Minimum direct gap and electron affinity in sheets that contain boron

This table gives calculated values of the minimum direct gap and electron affinity for 6 sheets that contain boron. The calculations were carried out with HSE06 in VASP 6.6.1. Before these calculations, the structures had been relaxed with PBEsol.

| crystal | minimum direct gap (eV) | electron affinity (eV) |
|---|---|---|
| AlBP2 | 2.489 | 3.320 |
| BSb | 0.575 | 4.140 |
| BP | 1.348 | 4.050 |
| BAs | 1.175 | 4.007 |
| AlBAs2 | 2.205 | 3.280 |
| AlBSb2 | 1.540 | 3.824 |

A larger minimum direct gap usually goes together with a smaller electron affinity in this table. The comparison of AlBP2 with AlBAs2 runs against this pattern. Although AlBP2 has a larger minimum direct gap (2.489 eV versus 2.205 eV), its electron affinity of 3.320 eV is larger than that of AlBAs2 (3.280 eV). Among the crystals in the table, AlBP2 has the largest minimum direct gap, at 2.489 eV, and BSb the smallest, at 0.575 eV. The 3 crystals that contain aluminium have a mean minimum direct gap of 2.078 eV, compared with 1.033 eV for the others.